Calculated values of gap between filled and empty levels and maximum atomic spin moment are given below for 7 point defects in crystals that contain calcium. All were obtained with PBE using VASP. All crystal structures had first been relaxed with PBEsol before the values were calculated.

| crystal | crystal structure | defect | gap between filled and empty levels (eV) | max. spin moment of an atom (μB) |
|---|---|---|---|---|
| CaTiSiO5 | C2/c | Ca vacancy, cell of 31 atoms | 0.24 | 0.4 |
| Ca2HN | P-3m1 | H vacancy, cell of 35 atoms | 0.29 | 0.0 |
| SrCaF4 | R-3m | In-doped, −1.5% biaxial strain in the (0001) plane, cell of 24 atoms | 0.15 | 0.5 |
| Ba2CaWO6 | I4/m | Ba vacancy, cell of 39 atoms | 0.00 | 0.1 |
| CaMgO2 | R-3m | Mg vacancy, cell of 27 atoms | 0.00 | 0.2 |
| Ca4Al6O13 | I-43m | 3.85% N | 1.28 | 0.5 |
| Ca2IN | R-3m | I vacancy, cell of 27 atoms | 0.44 | 0.0 |

For these crystals, the maximum atomic spin moment cannot be judged from the gap between filled and empty levels, as no clear trend is seen.